### Mean nearest-neighbour distance and surface energy computed for films that contain cadmium

For 9 films that contain cadmium, the mean nearest-neighbour distance and surface energy were calculated at the PBEsol level using VASP. The results are collected in the following table.

```
crystal            crystal structure    film  mean nearest-neighbour distance (Å)  surface energy (J/m²)
CdAg(110)                  CsCl type  14.1 Å                                 2.88                  0.853
Mg2CdO3(100)                    C2/m   6.6 Å                                 2.12                  0.685
CdPbS2(100)                   Pmn2_1   5.8 Å                                 2.52                  0.669
SrCd2SbP(11-20)                 P3m1   4.5 Å                                 2.72                  0.548
Al2CdSnSb4(010)                   Cm  11.2 Å                                 2.69                  0.509
Cd3Se2S(010)                    Imm2  19.1 Å                                 2.55                  0.338
Cd4HgSe4S(11-20)                 R3m   8.6 Å                                 2.56                  0.302
CdSnTe2(11-20)                  R-3m   4.4 Å                                 2.82                  0.214
Cd2HgTe2Se(11-20)               P3m1   4.5 Å                                 2.66                  0.201
```

Of all entries, CdAg(110) has the highest surface energy (0.853 J/m²) and Cd2HgTe2Se(11-20) the lowest (0.201 J/m²). Knowing the surface energy of a crystal in this table says little about its mean nearest-neighbour distance. Averaged over the 3 crystals that contain selenium, the surface energy is 0.280 J/m², compared with 0.580 J/m² for the remaining crystals.